## Band gaps for a set of crystals of space group Cm that contain sulfur

The band gaps were calculated for 6 crystals of space group Cm that contain sulfur. The method is PW91. The program is Quantum ESPRESSO 7.5. The geometries used here were relaxed with another method, PBE. Mean atomic mass is fixed by the formula. It is not an output of the calculations.

```json
[
  {"crystal": "Cd5Hg5Se8S2", "band gap (eV)": 0.00, "mean atomic mass (u)": 113.04},
  {"crystal": "Hg6Te5S", "band gap (eV)": 0.00, "mean atomic mass (u)": 156.13},
  {"crystal": "Cd6Te5S", "band gap (eV)": 0.39, "mean atomic mass (u)": 112.04},
  {"crystal": "Zn5Cd5Se8S2", "band gap (eV)": 0.59, "mean atomic mass (u)": 79.24},
  {"crystal": "Zn6Te5S", "band gap (eV)": 0.72, "mean atomic mass (u)": 88.53},
  {"crystal": "Mg6Te5S", "band gap (eV)": 1.99, "mean atomic mass (u)": 67.99}
]
```

Consider Zn6Te5S 0.72 eV, Cd6Te5S 0.39 eV, Hg6Te5S 0.00 eV. One element goes down a group from each crystal to the next. The band gap falls every time. Crystals with a larger band gap mostly have a lower mean atomic mass. Compare Zn6Te5S and Zn5Cd5Se8S2. Zn6Te5S has a larger band gap, 0.72 eV against 0.59 eV. Yet its mean atomic mass is higher, 88.53 u against 79.24 u.